**Elastic constant C44, transverse speed of sound and formation energy across crystals that contain lanthanum**

The elastic constant C44, transverse speed of sound and formation energy in this table came from optB88-vdW calculations run in SIESTA, one for each of the 6 crystals that contain lanthanum.

| crystal | C44 (GPa) | transverse speed of sound (km/s) | formation energy (eV/atom) |
|---|---|---|---|
| LaAg (CsCl type) | 26.76 | 1.529 | -0.28 |
| LaCd (CsCl type) | 38.10 | 1.637 | -0.34 |
| LaIn (CsCl type) | 35.51 | 1.680 | -0.51 |
| La2PN (P4/mmm) | 45.68 | 3.105 | -1.42 |
| LaS (rock salt) | 22.42 | 2.710 | -2.44 |
| LaGaO3 (cubic perovskite) | 111.57 | 3.913 | -2.93 |

On the whole, formation energy and transverse speed of sound pulled in opposite directions here. Where the formation energy was higher, the transverse speed of sound was mostly lower. One exception was La2PN against LaS. La2PN had the higher formation energy (-1.42 eV/atom against -2.44 eV/atom), yet its transverse speed of sound was higher, 3.105 km/s against 2.710 km/s. LaAg stood out with the highest formation energy of the set, -0.28 eV/atom, and LaGaO3 with the lowest formation energy, -2.93 eV/atom.